## How crystals of space group Cm differ in density, static permittivity, formation energy and refractive index

Calculations with r2SCAN in the unnamed code give the density, static permittivity, formation energy and refractive index of 8 crystals of space group Cm, collected in the table below.

| crystal | density (g/cm³) | static relative permittivity | formation energy (eV/atom) | long-wavelength refractive index |
|---|---|---|---|---|
| B2AsP | 4.19 | 9.04 | -0.27 | 2.992 |
| BeCu2SiSeS3 | 4.07 | 8.93 | -0.66 | 2.623 |
| AlGa3Te2S4 | 3.96 | 8.20 | -0.80 | 2.381 |
| CaMg5Se6 | 3.18 | 6.68 | -1.54 | 2.041 |
| La4C4SO3 | 4.92 | 17.19 | -1.88 | 2.142 |
| BaSr3CaO5 | 4.98 | 48.19 | -2.94 | 1.903 |
| LuY2ScO6 | 5.82 | 27.85 | -3.75 | 1.984 |
| Lu3YO6 | 9.14 | 19.78 | -3.80 | 2.049 |

Where the formation energy is higher, the refractive index is mostly higher too. BaSr3CaO5 and Lu3YO6 go against this tendency. BaSr3CaO5 has the higher formation energy (-2.94 eV/atom against -3.80 eV/atom), yet its refractive index is lower than that of Lu3YO6: 1.903 compared with 2.049. Split the table in two. The 4 crystals that contain oxygen average -3.09 eV/atom in formation energy, the remainder -0.82 eV/atom.